### Summary of density, maximum zone-centre phonon frequency without LO shift and volume per atom in crystals of three elements

For 11 crystals of three elements, density, maximum zone-centre phonon frequency without LO shift and volume per atom were calculated with PET-OMAD-S in UPET 0.3.1 and are tabulated below.

```
crystal            density (g/cm³)  max. phonon at Γ, no LO shift (cm⁻¹)  volume per atom (Å³)
Ni3Pb2S2 (R-3m)               9.00                                369.19                 17.26
AlCuAg (R3m)                  7.58                                301.66                 14.49
MgGeBi2 (I-42d)               6.26                                224.76                 34.17
CaRh2Si2 (I4/mmm)             6.15                                412.36                 16.31
AlAuS2 (I-42d)                5.83                                433.62                 20.50
LaScGe (I4/mmm)               5.73                                226.37                 24.78
Sc2GeTe4 (I-4m2)              5.70                                216.38                 27.98
ScSbSe3 (R3m)                 5.44                                264.00                 24.62
GaIn2S3 (P-3m1)               5.25                                189.60                 20.86
Sc2GaC2 (I4/mmm)              4.55                                687.32                 13.41
CaY2Se4 (spinel)              4.26                                229.66                 29.74
```

The volume per atom spans from 13.41 Å³ for Sc2GaC2 to 34.17 Å³ for MgGeBi2. Where the volume per atom is larger, the maximum zone-centre phonon frequency without LO shift is usually lower. Compared with GaIn2S3, CaY2Se4 has a larger volume per atom (29.74 Å³, 20.86 Å³) and still a higher maximum zone-centre phonon frequency without LO shift (229.66 cm⁻¹, 189.60 cm⁻¹). Compared with AlCuAg, AlAuS2 too has a larger volume per atom (20.50 Å³ to 14.49 Å³) and yet a higher maximum zone-centre phonon frequency without LO shift (433.62 cm⁻¹ to 301.66 cm⁻¹).